# Crystals that contain oxygen: minimum direct gaps

For 9 crystals that contain oxygen, minimum direct gaps were calculated with LDA using ABINIT. The results are tabulated below. The underlying structures come from a prior relaxation with PBEsol. Mean atomic masses follow from the chemical formulas and are not results of the calculations.

| crystal | structure | minimum direct gap (eV) | mean atomic mass (u) |
|---|---|---|---|
| Al2GeO4 | spinel | 2.40 | 27.23 |
| K2TaVO6 | Fm-3m | 0.67 | 40.61 |
| MgZn2O3 | Cmc2_1 | 1.67 | 33.84 |
| ZrGeO4 | Cmmm | 1.29 | 37.98 |
| TaSbO5 | I4mm | 1.87 | 54.67 |
| ZrO2 | P4_2/nmc | 4.07 | 41.07 |
| GeO2 | P6_322 | 3.30 | 34.88 |
| SnPbO3 | Amm2 | 2.10 | 74.78 |
| ZnSnO3 | R32 | 1.26 | 46.42 |

There is no evident relation between the minimum direct gap and the mean atomic mass among the crystals listed.